**Table of change in volume per atom, distance to the site's neighbours and substitution energy, point defects in crystals that contain silicon**

Calculations with SevenNet-l3i5 in SevenNet gave the change in volume per atom, distance to the site's neighbours and substitution energy shown here. The set covers 12 point defects in crystals that contain silicon.

| crystal | crystal structure | defect | change in volume (%) | mean distance to neighbours (Å) | substitution energy (eV) |
|---|---|---|---|---|---|
| SiC | wurtzite | In-doped, cell of 36 atoms | 2.8 | 2.1610 | 3.205 |
| Co3IrSi3Ge | R3 | Au-doped, cell of 32 atoms | 2.2 | 2.7189 | 2.619 |
| MgSiN2 | Pna2_1 | F-doped, cell of 32 atoms | 2.3 | 1.8781 | 1.936 |
| Si7Ge3 | Cm | Bi-doped, cell of 30 atoms | 2.4 | 2.6685 | 1.478 |
| Pd4Pt2Si3 | Amm2 | Zn-doped, cell of 36 atoms | 0.4 | 2.5771 | 1.091 |
| CoSi2 | fluorite | Pt-doped, cell of 24 atoms | 1.6 | 2.5332 | 0.755 |
| SnSiO4 | Cmmm | F-doped, cell of 24 atoms | 2.6 | 1.9107 | 0.523 |
| SrAlSi | P-6m2 | In-doped, cell of 24 atoms | 1.4 | 2.5836 | 0.402 |
| TiPt3Si4 | Pm | Ga-doped, cell of 32 atoms | 0.8 | 2.6961 | −0.106 |
| CoNi3Si8 | P4/mmm | Mn-doped, cell of 48 atoms | −0.3 | 2.3554 | −0.678 |
| SiGe5N8 | Pm | Al-doped, cell of 28 atoms | 0.8 | 1.8717 | −1.361 |
| SiSnC2 | P3m1 | Al-doped, cell of 36 atoms | −1.6 | 2.0084 | −1.479 |

The change in volume per atom is largest for In-doped SiC and smallest for Al-doped SiSnC2. The two values are 2.8 % and −1.6 %. A larger change in volume per atom usually goes with a higher substitution energy in this table. Compare F-doped SnSiO4 and Au-doped Co3IrSi3Ge. F-doped SnSiO4 has the larger change in volume per atom, 2.6 % against 2.2 %. Its substitution energy, 0.523 eV, is still lower than the 2.619 eV of Au-doped Co3IrSi3Ge.

All defects are taken as neutral. Defect energies refer to exchange of atoms with the pure elements.